Calculated values of maximum atomic spin moments follow for 6 crystals that contain selenium. Method: HSE06. Program: the unnamed code. The input structures had already been relaxed using LDA. The calculations do not give the mean atomic mass. The formula fixes it.

| crystal | max. spin moment of an atom (μB) | mean atomic mass (u) |
|---|---|---|
| KTiSeS (Pmm2) | 0.8 | 49.50 |
| Fe2SeO (I-4m2) | 3.3 | 51.66 |
| RbTiSeS (Pmm2) | 0.8 | 61.09 |
| MnSe (rock salt) | 4.4 | 66.95 |
| Cr2Se3 (R-3) | 2.8 | 68.18 |
| CsTiSeS (Pmm2) | 0.8 | 72.95 |

There is no clear trend between the mean atomic mass and the maximum atomic spin moment here. Mean maximum atomic spin moment: 0.8 μB for the 3 crystals that contain sulfur, 3.5 μB for the rest.